## A comparison of band gaps in crystals of three elements

Calculations with r2SCAN in VASP provided the band gaps of 16 crystals of three elements, which are presented in the following table. Structural relaxation was carried out beforehand with a different method, r2SCAN+D3(BJ). It should be added that the mean atomic mass follows from the formula alone and is not an outcome of the calculations.

```
crystal           mean atomic mass (u)  band gap (eV)
Bi4I3Br (Cm)                     162.1          0.878
Hf2TeSe3 (P-3m1)                 120.2          0.000
In2SbI (P6_3mc)                  119.6          0.681
Sb2AsTe2 (C2/m)                  114.7          0.000
In2TeSe (P3m1)                   109.1          0.573
WMoSe4 (C2/m)                     99.3          1.029
NbSnSe4 (C2/m)                    87.9          0.000
Sn3Se4S2 (C2/m)                   81.8          1.107
TiMoSe4 (P-6m2)                   76.6          0.000
GeAsSe (Pnna)                     75.5          1.885
Mo2SeS3 (C2/m)                    61.2          0.914
TaMo3S8 (Pmm2)                    60.4          0.000
B2SbN (Cmm2)                      39.3          0.000
InB2N3 (R32)                      29.7          0.000
B2AsN (Cmm2)                      27.6          0.528
AlB7N8 (P-6m2)                    13.4          2.988
```

With mean atomic mass values of 76.6 u and 75.5 u, TiMoSe4 and GeAsSe are almost indistinguishable in this respect, whereas their band gap values, 0.000 eV and 1.885 eV, are clearly distinct. Within this set, the mean atomic mass offers no reliable guide to the band gap.